Results for point defects in crystals that contain titanium: distance to the site's neighbours and substitution energy

For each of 13 point defects in crystals that contain titanium, the table gives the distance to the site's neighbours and substitution energy as calculated with PET-MAD-S 1.6 in UPET.

\begin{tabular}{lrrrr}
\hline
crystal & crystal structure & defect & mean distance to neighbours (Å) & substitution energy (eV) \\
\hline
Ti2CuSb3 & P-4m2 & As-doped, cell of 24 atoms & 2.73 & -0.487 \\
TiAg & P4/nmm & In-doped, cell of 32 atoms & 2.94 & -0.298 \\
TiAs & P6\_3/mmc & Hf-doped, cell of 32 atoms & 2.65 & -0.072 \\
TiTa3C3 & R3m & Nb-doped, cell of 28 atoms & 2.25 & 0.033 \\
TiAl2 & I4\_1/amd & Nb-doped, cell of 24 atoms & 2.83 & 0.209 \\
Ti6Ga2C & P4/mmm & W-doped, cell of 36 atoms & 2.82 & 0.655 \\
Hf3TiTe8 & – & As-doped, sheet, cell of 36 atoms & 2.58 & 0.957 \\
TiTaSi4 & Amm2 & Mo-doped, cell of 30 atoms & 2.64 & 1.230 \\
Ti3Ga & P6\_3/mmc & Pb-doped, cell of 24 atoms & 2.92 & 1.238 \\
TiN & rock salt & V-doped, cell of 32 atoms & 2.11 & 1.488 \\
Ba2ZrTiO6 & Fm-3m & Pb-doped, cell of 40 atoms & 2.88 & 4.561 \\
BaTiO3 & R3m & Cs-doped, −1.6\% biaxial strain in the (0001) plane, cell of 35 atoms & 2.92 & 4.891 \\
Ti2AlN & P6\_3/mmc & Pb-doped, cell of 32 atoms & 2.68 & 4.940 \\
\hline
\end{tabular}

There is no clear trend linking the distance to the site's neighbours to the substitution energy in these results.

All defects here are neutral. Their energies refer to atoms exchanged with the pure elements.